This table collects 14 crystals that contain germanium together with their band gaps. The values come from calculations with mBJ, run in VASP 6.6.1. Before these calculations, the crystal structures had been relaxed with a different method, PBEsol. Unlike the other columns, the mean atomic mass is not calculated from the crystal structure but from the formula alone.

| crystal | structure | mean atomic mass (u) | band gap (eV) |
|---|---|---|---|
| GeSb2S4 | I-4m2 | 63 | 0.00 |
| Mg2Ge | antifluorite | 40 | 0.55 |
| Si7Ge9 | Pm | 53 | 0.89 |
| GeSnSe3S | P1 | 77 | 2.12 |
| GeSn3O8 | I-42m | 46 | 2.50 |
| GeSn3O8 | Cmmm | 46 | 2.55 |
| ZrGeO4 | Cmmm | 38 | 2.90 |
| Ge3N4 | I-43d | 39 | 3.16 |
| TiNi4GeO8 | F-43m | 35 | 3.32 |
| SiGeO4 | P2_1/c | 27 | 4.71 |
| La2SiGeO7 | Cm | 45 | 5.22 |
| Si3GeO8 | Immm | 24 | 5.60 |
| Y2SiGeO7 | C2/m | 36 | 6.68 |
| K2GeF6 | P-3m1 | 29 | 9.35 |

The largest band gap belongs to K2GeF6 (9.35 eV), and the smallest to GeSb2S4 (0.00 eV). As a general tendency, the band gap is smaller where the mean atomic mass is higher. Here is one case that does not fit: the mean atomic mass is 45 u for La2SiGeO7 and 38 u for ZrGeO4, while the band gap is 5.22 eV for La2SiGeO7 and 2.90 eV for ZrGeO4, so La2SiGeO7 has the larger band gap of the two.